### Calculated density of states near the Fermi level, formation energy and volume per atom of crystals of space group P4/mmm that contain oxygen

This page gives calculated density of states near the Fermi level, formation energy and volume per atom for 7 crystals of space group P4/mmm that contain oxygen. The calculations were done in the unnamed code at the r2SCAN level. The mean atomic mass is not a calculated result. It follows directly from the formula.

| crystal | DOS within 0.2 eV of the Fermi level (states/eV per atom) | mean atomic mass (u) | formation energy (eV/atom) | volume per atom (Å³) |
|---|---|---|---|---|
| AlIrBi2O6 | 0.20 | 73.3 | -1.357 | 11.64 |
| LiInO | 0.13 | 45.9 | -1.234 | 13.28 |
| KNb2AlO6 | 0.18 | 34.8 | -2.346 | 12.80 |
| CaCuO2 | 0.17 | 33.9 | -1.995 | 11.62 |
| Ba2NbRuO6 | 0.20 | 56.5 | -2.658 | 13.38 |
| KSrTi2O6 | 0.45 | 31.8 | -2.964 | 12.01 |
| SrNb2PbO6 | 0.31 | 57.7 | -2.633 | 13.27 |

There is a rough trend that the formation energy is lower where the density of states near the Fermi level is higher. AlIrBi2O6 and KNb2AlO6 do not follow this. The density of states near the Fermi level of AlIrBi2O6 is higher (0.20 states/eV per atom versus 0.18 states/eV per atom), but its formation energy of -1.357 eV/atom is higher than the -2.346 eV/atom of KNb2AlO6. Whether all of these crystals can be made is not something these calculations show, and a few of them exist only on paper.